Maximum shift of a host atom, density of states near the Fermi level and outward shift of the neighbours were calculated for 18 point defects in crystals that contain zirconium with r2SCAN in the unnamed code and are collected below.

```
crystal      crystal structure                                               defect  max. shift of a host atom (Å)  DOS within 0.4 eV of the Fermi level (states/eV per atom)  mean outward shift of neighbours (Å)
ZrV2               cubic Laves                   V-on-Zr antisite, cell of 24 atoms                          0.115                                                       1.84                                 −0.09
Zr6Al2Fe                 P-62m                  Fe-on-Al antisite, cell of 27 atoms                          0.297                                                       1.05                                 −0.08
ScZrGa2Ge2                Amm2           Ga vacancy (site 1 of 2), cell of 35 atoms                          0.137                                                       0.40                                 −0.05
ZrTi3Si4                    Pm           Ti vacancy (site 3 of 3), cell of 31 atoms                          0.083                                                       0.44                                 −0.04
ZrZn3Ni2                P6/mmm                  Ni-on-Zn antisite, cell of 36 atoms                          0.065                                                       0.58                                 −0.04
Zr2PtIr3Si4              P-4m2                  Ir-on-Zr antisite, cell of 40 atoms                          0.148                                                       0.38                                 −0.02
Zr3Ti3SiGe2              P-62m                         Ti vacancy, cell of 26 atoms                          0.158                                                       0.78                                 −0.02
ZrAl2Ga                 I4/mmm                  Al-on-Zr antisite, cell of 36 atoms                          0.034                                                       0.30                                 −0.01
Ba2ZrNbO6               P4/mmm  O vacancy (next to 1 Nb and 1 Zr), cell of 29 atoms                          0.041                                                       0.27                                  0.00
Zr3InN2               P6_3/mmc                  Zr-on-In antisite, cell of 36 atoms                          0.029                                                       0.44                                  0.00
Zr3HfCN3                  Amm2                    N-on-C antisite, cell of 32 atoms                          0.038                                                       0.28                                  0.02
ZrTiN2                  P4/mmm                         Zr vacancy, cell of 31 atoms                          0.124                                                       0.38                                  0.02
ZrNi3                 P6_3/mmc                  Zr-on-Ni antisite, cell of 24 atoms                          0.183                                                       0.50                                  0.08
ZrAs                  P6_3/mmc           As vacancy (site 2 of 2), cell of 31 atoms                          0.099                                                       0.40                                  0.09
Zr7HfN8                   C2/m           Zr vacancy (site 1 of 4), cell of 31 atoms                          0.142                                                       0.26                                  0.10
Zr2Hf3N5                  R-3m           Hf vacancy (site 2 of 2), cell of 29 atoms                          0.116                                                       0.23                                  0.11
Zr5C3N2                   R-3m           Zr vacancy (site 2 of 3), cell of 39 atoms                          0.131                                                       0.16                                  0.11
Zr5Sn2C3                  R-3m           Zr vacancy (site 3 of 3), cell of 29 atoms                          0.172                                                       0.32                                  0.17
```

The Zr vacancy in Zr5Sn2C3 has the largest outward shift of the neighbours in the table, 0.17 Å. The V-on-Zr antisite in ZrV2 has the smallest, −0.09 Å. Where the outward shift of the neighbours is larger, the density of states near the Fermi level is mostly lower. Exception: the Zr-on-Ni antisite in ZrNi3 has the larger outward shift of the neighbours (0.08 Å vs −0.02 Å for the Ir-on-Zr antisite in Zr2PtIr3Si4), but its density of states near the Fermi level is higher (0.50 states/eV per atom vs 0.38 states/eV per atom).